Here are the calculated minimum direct gaps for 9 crystals of space group I-42d that contain nitrogen, obtained with HSE06@PBE in GPAW 26.7.0. The geometries come from a prior relaxation with PBEsol. The mean atomic mass is not an output of the calculations but is fixed by the formula.

\begin{tabular}{lrr}
\hline
crystal & mean atomic mass (u) & minimum direct gap (eV) \\
\hline
MgHfN2 & 58 & 3.8 \\
MgSnN2 & 43 & 2.1 \\
CaCN2 & 20 & 4.8 \\
ZnCN2 & 26 & 5.3 \\
YGaN2 & 47 & 3.7 \\
MgGeN2 & 31 & 3.9 \\
MgSiN2 & 20 & 5.0 \\
CaGeN2 & 35 & 4.1 \\
MgCN2 & 16 & 5.7 \\
\hline
\end{tabular}

The minimum direct gap and the mean atomic mass mostly run opposite: where the minimum direct gap is larger, the mean atomic mass tends to be lower. Compare MgHfN2 with MgSnN2: minimum direct gap 3.8 eV against 2.1 eV, mean atomic mass 58 u against 43 u. The minimum direct gap of MgHfN2 is larger, and still its mean atomic mass is higher. The minimum direct gap decreases step by step along MgCN2 5.7 eV, MgSiN2 5.0 eV, MgGeN2 3.9 eV, MgSnN2 2.1 eV, where only one element moves down a group.